**Calculated minimum direct gaps of crystals that contain aluminium**

We consider 18 crystals that contain aluminium. Their minimum direct gaps were calculated at the LDA (VWN) level with FLEUR and are listed in the table. Prior to these calculations, the structures were relaxed with PBEsol. The column for the mean atomic mass is derived from the formula rather than from the calculations.

| crystal | structure | mean atomic mass (u) | minimum direct gap (eV) |
|---|---|---|---|
| AlGaIn2S6 | P-6m2 | 51.87 | 0.263 |
| Al3GaSb4 | P-43m | 79.71 | 0.606 |
| AlB2As3 | Imm2 | 45.56 | 0.664 |
| Al2GaSbAs2 | I-4m2 | 65.88 | 0.765 |
| Al2GaIn3N6 | Cm | 46.02 | 0.813 |
| InAlN2 | P3m1 | 42.45 | 0.996 |
| Cs2AlInH6 | Fm-3m | 41.37 | 1.081 |
| InAlN2 | I-42d | 42.45 | 1.412 |
| Al3GaP4 | P-43m | 34.32 | 1.495 |
| AlBPN | R3m | 20.69 | 1.613 |
| Al2InP3 | I-4m2 | 43.62 | 1.670 |
| Al2GaP3 | I-4m2 | 36.10 | 1.705 |
| ScAlGaInN4 | Imma | 39.06 | 2.059 |
| AlH3 | R-3c | 7.50 | 2.312 |
| YAl2GaN4 | P-42m | 33.58 | 2.555 |
| YAl2N3 | P3m1 | 30.82 | 2.596 |
| LaAlO3 | P3m1 | 42.78 | 2.645 |
| CdAl2O4 | spinel | 32.91 | 2.724 |

The mean atomic mass and the minimum direct gap broadly move in opposite directions: a higher mean atomic mass usually goes with a smaller minimum direct gap. An example that departs from the trend is LaAlO3. Its mean atomic mass of 42.78 u lies above the 20.69 u of AlBPN, yet its minimum direct gap is larger: 2.645 eV against 1.613 eV. A further exception is found for Al2InP3 and Cs2AlInH6: Al2InP3 has the higher mean atomic mass (43.62 u against 41.37 u), yet its minimum direct gap of 1.670 eV is larger than the value of 1.081 eV for Cs2AlInH6. A similar mean atomic mass does not imply a similar minimum direct gap, as InAlN2 (I-42d) and LaAlO3 show: 42.45 u and 42.78 u in mean atomic mass, but 1.412 eV and 2.645 eV in minimum direct gap. Of all entries, CdAl2O4 shows the largest minimum direct gap and AlGaIn2S6 the smallest, at 2.724 eV and 0.263 eV respectively.